Band gap and effective electron mass across crystals that contain cadmium

Here are band gap and effective electron mass for 12 crystals that contain cadmium. None of these are measured. They were calculated with mBJ in VASP. The crystal structures were relaxed beforehand with r2SCAN. Unlike the other columns, the mean atomic mass is not computed. The formula gives it.

```
crystal             band gap (eV)  electron mass (mₑ)  mean atomic mass (u)
Ga2Cd3SnO8 (Cm)               1.7               0.307                    52
MgCdWGeO6 (R3)                2.1               1.877                    49
Mg4ZnCdO6 (P-3m1)             3.7               0.649                    31
Cd4TeSeS2 (Pm)                1.5               0.208                    90
Zn2Cd2TeSeS2 (Pm)             1.5               0.223                    78
Mg2ZnCdO4 (Pm)                2.9               0.395                    36
CaCdBi4O12 (Pm)               0.9               0.692                    66
MgZnCd2O4 (Pm)                2.2               0.346                    47
Ca10ZnCdO12 (C2/m)            5.2               0.625                    32
ZnCd2HgS4 (Pc)                2.0               0.234                    77
CsCdP (P4/nmm)                1.2               0.309                    92
Mg2Zn3Cd3O8 (Pm)              2.2               0.351                    44
```

There is a tendency here. A higher mean atomic mass mostly means a smaller band gap. Compare Cd4TeSeS2 with CaCdBi4O12. Cd4TeSeS2 has the higher mean atomic mass: 90 u against 66 u. Its band gap is larger, though: 1.5 eV against 0.9 eV. Ca10ZnCdO12 has the largest band gap, at 5.2 eV. CaCdBi4O12 has the smallest, at 0.9 eV.